For 14 crystals that contain platinum, the table gives the Fermi velocity and density of states near the Fermi level as calculated with LDA in FLEUR MaX-R8.1. The geometries come from an earlier relaxation with PBE. Unlike the other columns, the mean atomic mass is fixed by the chemical formula.

| crystal | structure | mean Fermi velocity (×10⁵ m/s) | DOS within 0.2 eV of the Fermi level (states/eV per atom) | mean atomic mass (u) |
|---|---|---|---|---|
| LiSc2Pt | Heusler | 2.37 | 0.7 | 73 |
| Sc2ZnPt | Heusler | 4.28 | 0.6 | 88 |
| AlCu2Pt | Cmmm | 6.55 | 0.4 | 87 |
| Ga2Pt | antifluorite | 9.35 | 0.4 | 112 |
| FeNi2Pt | P-6m2 | 2.95 | 1.1 | 92 |
| NiPtSi | half-Heusler | 6.51 | 0.6 | 94 |
| NiPtW2 | Pmmm | 3.47 | 0.8 | 155 |
| Ni3Pt | Fm-3m | 2.19 | 1.9 | 93 |
| PtSn2 | fluorite | 8.80 | 0.4 | 144 |
| Zn2Pt | antifluorite | 10.36 | 0.3 | 109 |
| Sc2GaPt | Heusler | 4.60 | 0.6 | 89 |
| CoAuPtSn | F-43m | 2.30 | 1.5 | 142 |
| AlNiCuPt | F-43m | 6.41 | 0.5 | 86 |
| PtSi | zinc blende | 9.46 | 0.4 | 112 |

The density of states near the Fermi level tends to fall as the Fermi velocity rises. Compare FeNi2Pt with LiSc2Pt: the Fermi velocity is 2.95 ×10⁵ m/s and 2.37 ×10⁵ m/s, so FeNi2Pt has the higher Fermi velocity. The density of states near the Fermi level of FeNi2Pt (1.1 states/eV per atom) is nevertheless higher than that of LiSc2Pt (0.7 states/eV per atom). In the table, Ni3Pt has the highest density of states near the Fermi level, at 1.9 states/eV per atom, and Zn2Pt has the lowest density of states near the Fermi level, at 0.3 states/eV per atom.